We calculated the shortest interatomic distance, density and volume per atom of 9 crystals of space group F-43m with PBEsol in the unnamed plane-wave code, and the results are listed below.

```
crystal   shortest distance (Å)  density (g/cm³)  volume per atom (Å³)
Cu2Se                     2.465              7.4                 15.37
Nb4GaSe8                  2.429              6.4                 21.41
ZrCu5                     2.385              8.7                 13.04
GaMo4S8                   2.282              5.2                 17.36
V4GaS8                    2.257              4.1                 16.53
V4GeS8                    2.254              4.1                 16.57
Be5Au                     2.143              7.2                  9.33
Be5Pt                     2.093              7.6                  8.73
ZnSO4                     1.472              2.3                 19.74
```

- On the whole, crystals with a larger volume per atom have a lower density, though not every pair follows this.
- Nb4GaSe8 goes against this: its volume per atom is larger than that of V4GaS8 (21.41 Å³ against 16.53 Å³), yet its density is higher (6.4 g/cm³ against 4.1 g/cm³).
- Nb4GaSe8 is denser than V4GaS8 even though its volume per atom is larger. The reason is that its atoms are heavier on average, 82.55 u against 40.77 u. Since density is the mean atomic mass divided by the volume per atom, the heavier atoms more than make up for the extra room.
- Taking the 3 crystals that contain gallium on their own, their volume per atom averages 18.43 Å³. For the remaining crystals the mean is 13.80 Å³.